This table gathers elastic constant C11, density and Poisson's ratio for 12 crystals that contain lutetium. All of them came from PET-MAD-S 1.6 calculations run in UPET.

| crystal | structure | C11 (GPa) | density (g/cm³) | Poisson's ratio |
|---|---|---|---|---|
| LuN | rock salt | 378.25 | 11.99 | 0.1512 |
| Lu2ScTl9 | P-3m1 | 71.68 | 12.21 | 0.3979 |
| LuB6 | Pm-3m | 433.46 | 5.96 | 0.3342 |
| LuSe | rock salt | 213.16 | 9.49 | 0.3307 |
| Lu2ScCd9 | P-3m1 | 102.72 | 8.75 | 0.3325 |
| LuGaIn2 | P4/mmm | 110.63 | 9.06 | 0.2706 |
| LuHg | CsCl type | 98.92 | 13.16 | 0.3238 |
| LiLu | CsCl type | 73.34 | 6.73 | 0.3130 |
| LuAuPF | R3m | 269.12 | 10.70 | 0.3599 |
| LuIn2Ge | P4/mmm | 120.31 | 9.05 | 0.3127 |
| Sr2LuVO6 | P4/mmm | 285.13 | 6.29 | 0.2523 |
| LuAlGa2S6 | R3 | 139.72 | 4.60 | 0.3410 |

No clear link between the elastic constant C11 and the Poisson's ratio emerged from these values. The Poisson's ratio ranged from 0.1512 for LuN to 0.3979 for Lu2ScTl9.